### Density and bulk modulus: results for crystals of space group Cm

We ran SevenNet-l3i5 calculations in SevenNet for 9 crystals of space group Cm. The table shows the resulting density and bulk modulus.

| crystal | density (g/cm³) | bulk modulus (GPa) |
|---|---|---|
| LuZrAu2Pt2 | 15.2 | 142.4 |
| Ga2Pd3Sn2 | 8.5 | 85.3 |
| MgZn4O5 | 4.9 | 129.3 |
| Mg2Zn2Cd2SO5 | 4.7 | 92.6 |
| AlIn3O6 | 6.1 | 120.3 |
| Ga5InSb3As2P | 5.2 | 45.4 |
| CoNiRu2 | 10.8 | 226.4 |
| Mg2Ti3SnO10 | 4.0 | 150.3 |
| Cu2HgSiTeSeS2 | 5.7 | 55.0 |

We see no clear link between the bulk modulus and the density here.